### Exercise: net spin moments per atom of crystals of three elements

Below are 8 crystals of three elements. Their net spin moments per atom were computed at the r2SCAN level with VASP. The crystal structures were relaxed beforehand with PBE. The mean atomic masses require no calculation. They are taken from the formulas.

\begin{tabular}{lrrr}
\hline
crystal & structure & net moment per atom (μB) & mean atomic mass (u) \\
\hline
SrTi2Si2 & P-3m1 & 0.4 & 47.9 \\
V6CoCu & P-6m2 & 0.6 & 53.5 \\
TiTaN2 & P-6m2 & 0.2 & 64.2 \\
Mn3IrN & P-4m2 & 0.0 & 74.2 \\
MgNiO2 & R-3m & 0.5 & 28.7 \\
TlFe3Te3 & P6\_3/m & 1.0 & 107.8 \\
Fe3CoN & R3m & 1.8 & 48.1 \\
Fe5Co3Pt2 & P4/mmm & 2.2 & 84.6 \\
\hline
\end{tabular}

Does the net spin moment per atom follow the mean atomic mass? For these crystals, no clear pattern emerges. Of the crystals in the table, 3 contain iron. Their average net spin moment per atom is 1.7 μB. For the remaining crystals the average is 0.3 μB.